For 6 crystals of three elements, the band gap, formation energy, mean nearest-neighbour distance and net spin moment per atom given here come from r2SCAN calculations run in VASP.

```
crystal  structure  band gap (eV)  formation energy (eV/atom)  mean nearest-neighbour distance (Å)  net moment per atom (μB)
Fe3CoB4         Pm           0.00                       -0.23                                 1.95                      0.67
BaMo2O6      P-31m           0.00                       -2.44                                 2.05                      0.22
CoNi6Pd     P4/mmm           0.00                        0.01                                 2.46                      0.83
Cu2SiO4      I-42m           0.47                       -1.64                                 1.73                      0.29
Na2CoF6      Fm-3m           0.53                       -2.32                                 2.03                      0.56
RbV2O5        Pmmn           0.54                       -2.61                                 1.88                      0.12
```

CoNi6Pd has the highest formation energy in the table (0.01 eV/atom), and RbV2O5 has the lowest formation energy (-2.61 eV/atom). A higher formation energy generally goes with a larger net spin moment per atom across these crystals. The tendency does not hold for Cu2SiO4 and Na2CoF6. With a higher formation energy (-1.64 eV/atom against -2.32 eV/atom), Cu2SiO4 still has a smaller net spin moment per atom (0.29 μB against 0.56 μB). Averaged over the 3 crystals that contain oxygen, the formation energy is -2.23 eV/atom, compared with -0.85 eV/atom for the rest.